Let's look at 9 crystals of space group P-43m that contain sulfur. We use GPAW with PBEsol to calculate their lattice parameter a, shear modulus and transverse speed of sound, and the table sums them up.

```
crystal   a (Å)  shear modulus (GPa)  transverse speed of sound (km/s)
Tl4SnS4  6.3409                    4                               0.7
Li3NbS4  6.0378                    6                               1.9
Cs4SnS4  6.9240                    7                               1.3
K5Na3S4  7.0554                    8                               2.1
K7NaS4   7.2299                    9                               2.3
Cd4Se3S  6.0084                   16                               1.7
Cd4SeS3  5.8804                   17                               1.9
BeHg3S4  5.6159                   22                               1.8
Be3HgS4  5.1212                   39                               3.0
```

If we compare any two crystals, the one with the higher shear modulus most often has the smaller lattice parameter a. Not every pair follows it. K7NaS4 has a shear modulus of 9 GPa and Tl4SnS4 one of 4 GPa, but the lattice parameter a of K7NaS4 is 7.2299 Å, which is larger than the 6.3409 Å of Tl4SnS4. If we scan the lattice parameter a column, K7NaS4 comes out on top and Be3HgS4 ends up at the bottom.